### Defect formation energy, maximum shift of a host atom and outward shift of the neighbours of point defects in crystals that contain phosphorus

Given below: defect formation energy, maximum shift of a host atom and outward shift of the neighbours of 8 point defects in crystals that contain phosphorus. All values were calculated with PBE, using Quantum ESPRESSO 7.5.

| crystal | crystal structure | defect | defect formation energy (eV) | max. shift of a host atom (Å) | mean outward shift of neighbours (Å) |
|---|---|---|---|---|---|
| Al2PN | P3m1 | P-on-Al antisite (3-fold site), cell of 36 atoms | 3.1 | 0.538 | 0.420 |
| In2AsP | P-4m2 | In-on-P antisite, cell of 32 atoms | 2.2 | 0.274 | 0.181 |
| AlGa2As2P | I-4m2 | Al-on-P antisite, +2% biaxial strain in the (001) plane, cell of 30 atoms | 2.4 | 0.171 | 0.094 |
| In5SbP4 | R3m | Sb-on-In antisite (site 5 of 5), cell of 30 atoms | 1.8 | 0.168 | 0.126 |
| Al2Ga3P5 | R3m | Ga vacancy (site 1 of 3), cell of 29 atoms | 4.3 | 0.166 | -0.154 |
| AlP | zinc blende | Al-on-P antisite, cell of 54 atoms | 5.5 | 0.151 | 0.151 |
| Al3GaAs3P | R3m | Al-on-As antisite (next to 3 Al and 1 Ga), cell of 32 atoms | 2.9 | 0.098 | 0.072 |
| Ga3SbAsP | P3m1 | P-on-Ga antisite (next to 1 P and 3 Sb), cell of 24 atoms | 1.5 | 0.050 | 0.031 |

Defect formation energy: maximum 5.5 eV (the Al-on-P antisite in AlP), minimum 1.5 eV (the P-on-Ga antisite in Ga3SbAsP). In this table, outward shift of the neighbours and defect formation energy show no clear relation. Mean defect formation energy: 3.6 eV for the 5 crystals that contain aluminium, 1.8 eV for the rest. Each defect is neutral, and any atom added or removed is exchanged with its pure element.